# Crystals with the rock-salt structure: volume per atom and density

For 13 crystals with the rock-salt structure, the volume per atom and density were calculated with PBEsol using the unnamed plane-wave code, and the results are given below. The column for mean atomic mass was derived from the chemical formula, not calculated.

```
crystal  volume per atom (Å³)  mean atomic mass (u)  density (g/cm³)
TiB                     11.31                 29.34             4.31
TiSi                    15.98                 37.98             3.94
ZrSi                    19.06                 59.65             5.20
MoP                     14.71                 63.46             7.16
NbCu                    16.17                 78.23             8.03
MnSb                    20.45                 88.35             7.17
CdSe                    22.28                 95.69             7.13
SnAs                    23.31                 96.82             6.90
HfSi                    18.57                103.29             9.24
PbS                     25.71                119.63             7.73
BiS                     25.12                120.52             7.97
ScBi                    26.20                126.97             8.05
LuSe                    21.40                126.97             9.85
```

Of all entries, the volume per atom of ScBi was largest (26.20 Å³), and that of TiB was smallest (11.31 Å³). A larger volume per atom generally went together with a higher mean atomic mass. One exception was PbS: its volume per atom was larger than that of LuSe (25.71 Å³ against 21.40 Å³), yet its mean atomic mass was lower (119.63 u against 126.97 u). A similar volume per atom did not mean a similar mean atomic mass: TiSi and NbCu had 15.98 Å³ and 16.17 Å³, yet 37.98 u and 78.23 u.